Here we turn to 10 crystals that contain oxygen, whose mean nearest-neighbour distance, minimum optical phonon frequency and maximum zone-centre phonon frequency without LO shift were calculated with PET-OMat-S. All calculations were made in UPET, and the table below sets out the results.

```
crystal              mean nearest-neighbour distance (Å)  min. optical phonon at Γ (cm⁻¹)  max. phonon at Γ, no LO shift (cm⁻¹)
CO2 (P3_221)                                      1.4048                              195                                  1153
Ca2VBO6 (R3)                                      1.7115                              116                                  1081
K2TaVO6 (P4mm)                                    2.0329                             -279                                   925
TaNbGeO6 (P4_2nm)                                 2.0241                              -98                                   824
K2WSnO6 (P4/mmm)                                  2.1353                              -43                                   782
Hf2NbVO8 (Pmm2)                                   2.0311                             -126                                   686
La2TiZnO6 (P4/mmm)                                2.0962                             -156                                   677
MnGa2GeO6 (P-6m2)                                 1.9301                               66                                   658
CdCoO2 (P4/mmm)                                   2.2904                             -103                                   453
MoSO (half-Heusler)                               2.4111                              306                                   391
```

The minimum optical phonon frequency spans a range from -279 cm⁻¹ for K2TaVO6 up to 306 cm⁻¹ for MoSO. If one sorts the table by minimum optical phonon frequency, the mean nearest-neighbour distance shows no clear pattern along the list.

By convention, imaginary phonon frequencies are listed in the table as negative numbers. A structure with such a frequency is not stable in this form.